**Comparison of films that contain nickel by work function, surface energy and mean nearest-neighbour distance**

The work function, surface energy and mean nearest-neighbour distance of 8 films that contain nickel follow, all computed in SIESTA 5.4.2 with AM05.

| crystal | crystal structure | film | work function (eV) | surface energy (J/m²) | mean nearest-neighbour distance (Å) |
|---|---|---|---|---|---|
| NiRu2(11-20) | P-3m1 | 3.9 Å | 3.9 | 3.139 | 2.43 |
| NiCuSb2(10-10) | P-3m1 | 10.5 Å | 4.3 | 0.947 | 2.53 |
| MnCoNiPd(110) | Pmm2 | 4.3 Å | 4.7 | 2.159 | 2.40 |
| NiCu2Sn(010) | P2_1/m | 6.4 Å | 4.5 | 1.478 | 2.55 |
| InNi2Sb(100) | Pmn2_1 | 3.8 Å | 4.1 | 1.194 | 2.49 |
| Al3Ni2(0001) | R-3m | 9.9 Å | 4.1 | 1.324 | 2.49 |
| LaNi2Ge2(100) | I4/mmm | 8.3 Å | 3.6 | 1.510 | 2.46 |
| NiSi(010) | Pmmn | 6.5 Å | 4.6 | 2.138 | 2.30 |

Across the table, mean nearest-neighbour distances and surface energies mostly move in opposite directions. Not every pair follows the rule. The mean nearest-neighbour distance of NiRu2(11-20) is larger than that of NiSi(010), 2.43 Å against 2.30 Å, yet its surface energy, 3.139 J/m², is higher than that of NiSi(010), 2.138 J/m². The surface energy is highest for NiRu2(11-20), at 3.139 J/m², and lowest for NiCuSb2(10-10), at 0.947 J/m².